### Films that contain iron: computed net spin moment per atom and work function

Below you will find net spin moment per atom and work function of 8 films that contain iron. The numbers come from LDA calculations run in VASP 6.6.1. Structural relaxation was done separately and earlier, with PBEsol.

```
crystal,crystal structure,film,net moment per atom (μB),work function (eV)
FePt(110),P4/mmm,9.5 Å,1.63,5.29
AlFe(110),CsCl type,6.0 Å,0.69,5.02
FePdSi4(11-20),R-3m,3.8 Å,0.09,5.00
FeGe(10-10),P6/mmm,15.6 Å,0.55,4.81
Mn2FeSn(100),Ama2,4.2 Å,2.13,4.77
FeSn(10-11),–,"8 Å, Sn at the surface",0.96,4.72
AlFe4Si2(001),–,"10 Å, Si at the surface",1.14,4.61
Al3Fe2(001),I4/mmm,7.1 Å,0.00,3.41
```

Knowing the work function of a crystal here tells you little about its net spin moment per atom. For Mn2FeSn(100) and FeSn(10-11) the work function is almost equal (4.77 eV vs. 4.72 eV), whereas the net spin moment per atom is clearly different (2.13 μB vs. 0.96 μB).